**Density of states near the Fermi level and maximum atomic spin moment computed for point defects in crystals that contain cobalt**

Here are 11 point defects in crystals that contain cobalt with their density of states near the Fermi level and maximum atomic spin moment. The values were calculated with r2SCAN, using VASP. For the crystal structures, a relaxation with another method, PBE, was done first.

| crystal | crystal structure | defect | DOS within 0.4 eV of the Fermi level (states/eV per atom) | max. spin moment of an atom (μB) |
|---|---|---|---|---|
| Co2SiO4 | spinel | Si-on-Co antisite, cell of 28 atoms | 0.14 | 2.62 |
| Al2CoRh | P4/mmm | 25% Zn | 0.33 | 0.97 |
| MnFe2Co2Ni7 | Pmmm | 14.3% Cu | 0.55 | 3.62 |
| Fe3CoB4 | Pm | 25% P | 0.60 | 1.83 |
| BaCo2As2 | I4/mmm | 25% Zn | 0.60 | 1.52 |
| Co2PBr | P-6m2 | 25% Fe | 0.66 | 2.99 |
| TaCoSb | half-Heusler | Co-on-Ta antisite, cell of 24 atoms | 0.68 | 1.72 |
| Co | fcc | Pt-doped, cell of 27 atoms | 0.78 | 1.92 |
| Fe2CoNi | P4/mmm | 25% Cu | 0.88 | 3.06 |
| TaCo2 | cubic Laves | 25% Mo | 1.00 | 1.55 |
| TiNbCo4 | F-43m | Co-on-Ti antisite, cell of 24 atoms | 1.23 | 1.75 |

The density of states near the Fermi level ranges from 0.14 states/eV per atom for the Si-on-Co antisite in Co2SiO4 up to 1.23 states/eV per atom for the Co-on-Ti antisite in TiNbCo4. There is no clear pattern linking the density of states near the Fermi level to the maximum atomic spin moment in these data.